The 10 crystals that contain niobium in the table are listed with their density and mean nearest-neighbour distance. These were obtained from calculations with MS2 in VASP 6.6.1. The column of mean atomic mass is derived from the formula and is not a result of the calculations.

```json
[
  {"crystal": "NbRu2Mo", "structure": "P4/mmm", "mean atomic mass (u)": 97.75, "density (g/cm³)": 10.7, "mean nearest-neighbour distance (Å)": 2.70},
  {"crystal": "NbP", "structure": "I4_1md", "mean atomic mass (u)": 61.94, "density (g/cm³)": 6.5, "mean nearest-neighbour distance (Å)": 2.53},
  {"crystal": "KNbO3", "structure": "P4mm", "mean atomic mass (u)": 36.00, "density (g/cm³)": 4.5, "mean nearest-neighbour distance (Å)": 2.12},
  {"crystal": "NbAl3", "structure": "I4/mmm", "mean atomic mass (u)": 43.46, "density (g/cm³)": 4.6, "mean nearest-neighbour distance (Å)": 2.71},
  {"crystal": "Nb2O5", "structure": "I4/mmm", "mean atomic mass (u)": 37.97, "density (g/cm³)": 3.4, "mean nearest-neighbour distance (Å)": 1.90},
  {"crystal": "LaNbO4", "structure": "P-4m2", "mean atomic mass (u)": 49.30, "density (g/cm³)": 6.5, "mean nearest-neighbour distance (Å)": 2.17},
  {"crystal": "NbC", "structure": "NiAs type", "mean atomic mass (u)": 52.46, "density (g/cm³)": 7.7, "mean nearest-neighbour distance (Å)": 2.25},
  {"crystal": "TaNb3Bi4", "structure": "Pmm2", "mean atomic mass (u)": 161.95, "density (g/cm³)": 12.0, "mean nearest-neighbour distance (Å)": 2.85},
  {"crystal": "ScNbPb2O6", "structure": "Amm2", "mean atomic mass (u)": 64.83, "density (g/cm³)": 7.7, "mean nearest-neighbour distance (Å)": 2.04},
  {"crystal": "NbAlO4", "structure": "P-4m2", "mean atomic mass (u)": 30.65, "density (g/cm³)": 5.1, "mean nearest-neighbour distance (Å)": 1.91}
]
```

In most cases, a crystal whose density is higher also has a higher mean atomic mass. NbAlO4 and Nb2O5 run against this tendency. NbAlO4 has the higher density, 5.1 g/cm³ against 3.4 g/cm³, but its mean atomic mass, 30.65 u, is lower than the 37.97 u of Nb2O5.

Why is Nb2O5 less dense than NbAlO4 despite its heavier atoms? Its volume per atom is 18.755 Å³, that of NbAlO4 is 9.896 Å³. As density is the ratio of mean atomic mass to volume per atom, the larger volume per atom of Nb2O5 explains the result. The highest density belongs to TaNb3Bi4 (12.0 g/cm³), the lowest density to Nb2O5 (3.4 g/cm³).